Calculation record: maximum atomic spin moment, Fermi velocity and degree of spin polarisation near the Fermi level of crystals that contain vanadium

This table contains 9 crystals that contain vanadium. For each, the maximum atomic spin moment, Fermi velocity and degree of spin polarisation near the Fermi level were calculated with PBEsol in the unnamed plane-wave code.

| crystal | structure | max. spin moment of an atom (μB) | mean Fermi velocity (×10⁵ m/s) | degree of spin polarisation (%) |
|---|---|---|---|---|
| VCd3 | I4/mmm | 2.634 | 3.37 | 33 |
| VCl2 | fluorite | 2.582 | 2.06 | 100 |
| VTe2 | CdI2 type | 0.539 | 3.16 | 1 |
| VCo2Sn | Heusler | 1.040 | 1.51 | 50 |
| ZrV | Cmmm | 0.495 | 3.41 | 3 |
| ZrVN2 | P4/mmm | 0.646 | 4.22 | 34 |
| VF2 | fluorite | 2.371 | 1.92 | 100 |
| VZn2Ge | P4/mmm | 0.529 | 2.92 | 45 |
| VAlCo2 | Heusler | 0.891 | 2.36 | 82 |

The Fermi velocity is highest for ZrVN2, at 4.22 ×10⁵ m/s, and lowest for VCo2Sn, at 1.51 ×10⁵ m/s. Ordering the crystals by Fermi velocity shows that the degree of spin polarisation near the Fermi level is generally lower where the Fermi velocity is higher. The tendency does not hold for ZrVN2 compared with VTe2. Although the Fermi velocity of ZrVN2 is higher, at 4.22 ×10⁵ m/s against 3.16 ×10⁵ m/s, its degree of spin polarisation near the Fermi level of 34 % is higher than the 1 % of VTe2. VCl2 and VCo2Sn form another exception. Of the two, VCl2 has the higher Fermi velocity, 2.06 ×10⁵ m/s against 1.51 ×10⁵ m/s, but its degree of spin polarisation near the Fermi level of 100 % is higher than the 50 % of VCo2Sn.